For 10 crystals that contain bismuth, the effective electron mass, density, band gap and effective hole mass were obtained from r2SCAN+D3(BJ) calculations carried out in VASP, and the results are compiled below.

```
crystal              electron mass (mₑ)  density (g/cm³)  band gap (eV)  hole mass (mₑ)
Bi2Se2ICl (Pmn2_1)                  0.4              6.6           1.79           0.816
Li2Bi2SO3 (Imm2)                    1.2              5.7           1.65           1.001
BiTeI (P6_3mc)                      0.4              6.6           1.50           0.787
Bi5Sb3Se12 (Pm)                     0.4              7.0           1.10           1.353
Bi3Sb3Te3Se4S2 (P1)                 0.1              6.6           0.82           0.466
InBi3Se6 (R-3m)                     0.2              7.2           0.78           0.467
BiSb3Te2Se4 (Cm)                    0.1              6.5           0.65           0.395
BiAsTeSe2 (R3m)                     0.4              6.9           0.54           0.279
Bi4P2Se3 (P-3m1)                    0.1              7.8           0.51           0.223
BiSbTe3 (P2/m)                      0.1              7.0           0.47           0.130
```

A broad positive correlation between effective hole mass and band gap is observed, with a larger effective hole mass mostly going together with a larger band gap. One counterexample is found in Bi5Sb3Se12, whose effective hole mass is larger than that of Bi2Se2ICl (1.353 mₑ against 0.816 mₑ) while its band gap is smaller (1.10 eV against 1.79 eV). The band gaps range from 0.47 eV for BiSbTe3 to 1.79 eV for Bi2Se2ICl.